Crystals of space group R3m that contain nitrogen: calculated mean nearest-neighbour distance and formation energy

For this part of the work we calculated the mean nearest-neighbour distance and formation energy of 9 crystals of space group R3m that contain nitrogen, using rev-vdW-DF2 as implemented in CP2K, and the results are collected in the table below.

| crystal | mean nearest-neighbour distance (Å) | formation energy (eV/atom) |
|---|---|---|
| Al3InSb3N | 2.29 | −0.1405 |
| AlIn4N5 | 2.10 | −0.2553 |
| ZnSnN2 | 2.07 | 0.0862 |
| GeSn2N4 | 2.05 | 0.1858 |
| BaRuN2 | 2.05 | 0.1967 |
| GaInN2 | 2.04 | −0.2299 |
| RuSnN2 | 2.03 | 0.4018 |
| RuPbN2 | 2.02 | 0.5448 |
| Si2GeN4 | 1.86 | −0.7518 |

As far as this table shows, the formation energy and the mean nearest-neighbour distance vary independently of each other. The 3 crystals that contain ruthenium have a mean formation energy of 0.3811 eV/atom, against −0.1843 eV/atom for the remaining ones.